Below are band gaps of 13 crystals of space group Cmc2_1, calculated with HSE06 using VASP. The structures were relaxed with r2SCAN beforehand. Mean atomic mass comes straight from the formula, not from the calculations.

```
crystal    mean atomic mass (u)  band gap (eV)
Al2O3                        20            6.1
Li2SnO3                      30            3.8
Y3ScO6                       41            5.4
Al3As2P                      44            2.5
BaNiF4                       45            5.5
ScIn2N3                      53            2.6
Ga3As2N                      62            1.6
In3AsN2                      75            0.6
BaSrCdP2                     80            1.6
In3As2N                      85            0.4
Ba2YScSe5                    89            2.4
Ba2YInSe5                    97            2.1
BaSrHgP2                     97            1.0
```

A higher mean atomic mass usually goes with a smaller band gap. Ba2YInSe5 breaks the pattern relative to In3AsN2, with a higher mean atomic mass (97 u vs 75 u) but a larger band gap (2.1 eV vs 0.6 eV). The largest band gap belongs to Al2O3 (6.1 eV) and the smallest to In3As2N (0.4 eV). For the 3 entries that contain oxygen, the band gap averages 5.1 eV. The remaining ones average 2.0 eV.

These results say nothing about whether each crystal can be synthesised, and a few of them exist only on paper.